The table lists 7 crystals of space group R3 that contain oxygen together with their elastic constant C44, elastic constant C11 and mean nearest-neighbour distance, calculated with SevenNet-l3i5+D3(BJ) in SevenNet.

| crystal | C44 (GPa) | C11 (GPa) | mean nearest-neighbour distance (Å) |
|---|---|---|---|
| Y3SbO6 | 45 | 186.5 | 2.23 |
| La5AlO9 | 23 | 171.3 | 2.17 |
| LaScFeBiO6 | 60 | 195.0 | 2.10 |
| ScGaIn2O6 | 65 | 288.4 | 2.04 |
| AlIn3O6 | 71 | 306.3 | 2.00 |
| ScGa2InO6 | 64 | 303.1 | 1.98 |
| MgCdGe2O6 | 53 | 309.8 | 1.94 |

Of all crystals listed, Y3SbO6 has the largest mean nearest-neighbour distance (2.23 Å) and MgCdGe2O6 the smallest (1.94 Å). Crystals with a larger mean nearest-neighbour distance tend to have a lower elastic constant C11. A counterexample is provided by Y3SbO6 and La5AlO9. The mean nearest-neighbour distance is 2.23 Å for Y3SbO6 and 2.17 Å for La5AlO9, so that of Y3SbO6 is larger. The elastic constant C11 is 186.5 GPa for Y3SbO6 and 171.3 GPa for La5AlO9, so that of Y3SbO6 is higher.